For 17 point defects in crystals that contain tin, the substitution energy, distance to the site's neighbours and change in volume per atom below were calculated with MACE-MPA-0 in MACE.

```
crystal     crystal structure                                                               defect  substitution energy (eV)  mean distance to neighbours (Å)  change in volume (%)
Cu4SnP10                  R3m                                           Se-doped, cell of 30 atoms                      0.44                           2.4143                  0.94
ZnSnP2                  I-42d                                            W-doped, cell of 32 atoms                      1.34                           2.3378                 -1.68
CuAuSnBi                 P3m1                                           Ga-doped, cell of 36 atoms                      0.16                           2.7779                 -0.77
BeCdSn2As4              I-42m                                           Li-doped, cell of 40 atoms                     -0.33                           2.4587                  1.68
ZnSnO3                    R3c                                           Sb-doped, cell of 40 atoms                      2.04                           2.2772                  2.86
ThCoSn                  P-62m                                           In-doped, cell of 27 atoms                      0.49                           3.1040                  0.01
AuPdSn8                  C222                                           In-doped, cell of 30 atoms                     -0.06                           3.0001                 -0.17
GeSn                    P-3m1                                            P-doped, cell of 36 atoms                      0.30                           2.5587                 -0.12
SnO2                     Pbcn                                           Ga-doped, cell of 24 atoms                      0.85                           2.0318                 -2.31
NaSn2                    C2/m                                           Pb-doped, cell of 24 atoms                      0.29                           3.0496                  0.73
InNi3Sn2               P6/mmm                                           Pb-doped, cell of 36 atoms                      0.60                           2.6961                  0.61
MgCdSiSnO6                 R3                                           Cu-doped, cell of 40 atoms                      5.05                           2.4486                  2.42
NaSnP                  Cmc2_1  Si-doped, +1% biaxial strain in the (10-10) plane, cell of 24 atoms                      1.22                           2.8292                  0.75
SnC3O8                     C2                                           Al-doped, cell of 24 atoms                     -5.61                           1.7549                 12.13
Si3GeSn2C4               P3m1                                            P-doped, cell of 40 atoms                     -0.67                           2.3906                  2.90
Si5Sn                   I-4m2                                           Sb-doped, cell of 30 atoms                      0.20                           2.6197                 -0.20
Si2Ge3Sn                   Cm                                            P-doped, cell of 36 atoms                      0.04                           2.3962                 -0.88
```

The highest substitution energy belongs to Cu-doped MgCdSiSnO6, the lowest to Al-doped SnC3O8. Substitution energy and change in volume per atom show no clear relation in this table.

Defect energies are given for neutral defects, with atoms exchanged with the pure elements.